This table collects the elastic constant C11, shear modulus, density of states near the Fermi level and bulk modulus of 10 crystals that contain aluminium. Each value was calculated in VASP 6.6.1 with r2SCAN+rVV10.

```
crystal,C11 (GPa),shear modulus (GPa),DOS within 0.2 eV of the Fermi level (states/eV per atom),bulk modulus (GPa)
TiAlRu2 (Heusler),372,103,0.854,231.59
AlRu2Mo (Heusler),364,100,0.905,268.28
AlRu (CsCl type),357,121,0.753,228.52
AlRh (CsCl type),338,109,0.237,220.06
AlRu2W (Heusler),285,42,1.005,282.67
AlNi (CsCl type),234,86,0.399,178.31
Al2Ru (antifluorite),200,45,0.383,138.32
Al2AuPd (Heusler),187,42,0.196,164.48
Al2Cu (antifluorite),182,64,0.268,108.14
Lu2MgAl (Heusler),88,43,0.503,63.54
```

Among these crystals, AlRu2W has the highest density of states near the Fermi level, at 1.005 states/eV per atom, and Al2AuPd the lowest, at 0.196 states/eV per atom. The density of states near the Fermi level and the bulk modulus tend to rise together: where the density of states near the Fermi level is higher, the bulk modulus is mostly higher too. The comparison of Lu2MgAl with AlRh departs from the trend: the density of states near the Fermi level is 0.503 states/eV per atom for Lu2MgAl and 0.237 states/eV per atom for AlRh, but the bulk modulus is 63.54 GPa and 220.06 GPa, so Lu2MgAl has the lower value. Averaged over the 5 crystals that contain ruthenium, the density of states near the Fermi level is 0.780 states/eV per atom. For the remaining crystals the mean is 0.321 states/eV per atom.